**Calculated density of states near the Fermi level, mean nearest-neighbour distance and Fermi velocity of crystals that contain tin**

The following table presents calculated values of the density of states near the Fermi level, mean nearest-neighbour distance and Fermi velocity for 9 crystals that contain tin. The calculations were performed in SIESTA with AM05. It should be kept in mind that the mean atomic mass follows from the formula and is therefore not an outcome of the calculations.

| crystal | mean atomic mass (u) | DOS within 0.2 eV of the Fermi level (states/eV per atom) | mean nearest-neighbour distance (Å) | mean Fermi velocity (×10⁵ m/s) |
|---|---|---|---|---|
| GeSn2C (P3m1) | 80.5 | 0.190 | 2.34 | 3.916 |
| GeSnSbCl (Amm2) | 87.1 | 0.456 | 2.92 | 6.306 |
| CuSn (CsCl type) | 91.1 | 0.381 | 2.87 | 12.794 |
| Ni2CuSn (Heusler) | 74.9 | 0.549 | 2.56 | 6.090 |
| InSn (CsCl type) | 116.8 | 0.506 | 3.25 | 13.519 |
| SnPbBiP (R3m) | 141.5 | 0.382 | 2.79 | 7.168 |
| MnNi2Sn (Heusler) | 72.8 | 0.646 | 2.59 | 4.364 |
| SnS (WC type) | 75.4 | 0.244 | 2.91 | 6.871 |
| SnAs (rock salt) | 96.8 | 0.318 | 2.88 | 14.969 |

In most cases, a higher Fermi velocity is accompanied by a larger mean nearest-neighbour distance. CuSn departs from this tendency: its Fermi velocity is higher than that of GeSnSbCl (12.794 ×10⁵ m/s against 6.306 ×10⁵ m/s), yet its mean nearest-neighbour distance is smaller (2.87 Å against 2.92 Å). The largest mean nearest-neighbour distance in the table belongs to InSn, at 3.25 Å, while the smallest is that of GeSn2C, at 2.34 Å.